Calculated effective hole mass and density of crystals that contain bromine

Listed below are 18 crystals that contain bromine with their effective hole mass and density. These are calculated values, obtained with r2SCAN in VASP.

```
crystal       structure  hole mass (mₑ)  density (g/cm³)
Pb2CBr2O3        P4/mbm           0.869            6.578
SrPbPBr            Pmm2           1.100            4.016
Al4Br7             R-3m           2.646            3.132
LiBr          rock salt           0.917            3.573
Cs2SnI3Br3          R3m           0.862            4.407
Cs2AgBiI2Br4     I4/mmm           0.339            4.893
Cs2Pb2IBr5       I4/mmm           0.174            4.627
Ag4BrCl3          P-43m           0.863            4.643
Li4Br3Cl          Pm-3m           0.969            3.245
RbPbI2Br           Pmmm           0.441            4.613
CsSnI2Br         P4/mmm           0.048            4.276
CsSnIBr2         P4/mmm           0.056            4.179
PbBr2          P4_2/mnm           1.110            5.264
KPb2Br5          I4/mcm           1.403            5.502
K2BrClO6            R3m           2.153            2.925
Cs2CdPbBr6       P4/mmm           0.229            4.642
TlPbI2Br           Pmmm           0.380            5.744
Pb4IBr7              Cm           1.042            5.478
```

At 6.578 g/cm³, the density of Pb2CBr2O3 is the highest in the table. That of K2BrClO6, at 2.925 g/cm³, is the lowest. The effective hole mass does not follow the density in any clear way here. Taking separately the 9 crystals that contain lead, I find a mean density of 5.163 g/cm³, compared with 3.919 g/cm³ for the other crystals.